Calculated maximum shift of a host atom and outward shift of the neighbours are tabulated for 8 point defects in crystals that contain indium. Calculations were done with SevenNet-0+D3(BJ) in SevenNet.

<table>
<tr><th>crystal</th><th>crystal structure</th><th>defect</th><th>max. shift of a host atom (Å)</th><th>mean outward shift of neighbours (Å)</th></tr>
<tr><td>AlInO3</td><td>P6_3/mmc</td><td>In vacancy, cell of 29 atoms</td><td>0.2</td><td>0.201</td></tr>
<tr><td>InAs</td><td>zinc blende</td><td>In-on-As antisite, cell of 32 atoms</td><td>0.1</td><td>0.102</td></tr>
<tr><td>AlGa2In2As5</td><td>R3m</td><td>In-on-As antisite (site 2 of 5), cell of 30 atoms</td><td>0.3</td><td>0.101</td></tr>
<tr><td>GaInS3</td><td>R32</td><td>In vacancy, cell of 29 atoms</td><td>1.7</td><td>0.090</td></tr>
<tr><td>Al2InAsP2</td><td>P3m1</td><td>Al vacancy (next to 1 As and 3 P), cell of 23 atoms</td><td>0.4</td><td>-0.248</td></tr>
<tr><td>LiInTe2</td><td>P3m1</td><td>Li vacancy, cell of 35 atoms</td><td>0.5</td><td>-0.330</td></tr>
<tr><td>AlInAsP</td><td>R3m</td><td>As vacancy (next to 3 Al and 1 In), cell of 31 atoms</td><td>1.3</td><td>-0.356</td></tr>
<tr><td>InSe</td><td>P-6m2</td><td>In vacancy (site 2 of 2), cell of 31 atoms</td><td>1.3</td><td>-0.742</td></tr>
</table>

Of all entries, the In vacancy in GaInS3 has the largest maximum shift of a host atom (1.7 Å) and the In-on-As antisite in InAs the smallest (0.1 Å). A tendency is seen: as the outward shift of the neighbours rises, the maximum shift of a host atom mostly falls. Compare the In vacancy in GaInS3 (outward shift of the neighbours 0.090 Å, maximum shift of a host atom 1.7 Å) with the Li vacancy in LiInTe2 (outward shift of the neighbours -0.330 Å, maximum shift of a host atom 0.5 Å). The In vacancy in GaInS3 has the larger outward shift of the neighbours, yet the larger maximum shift of a host atom.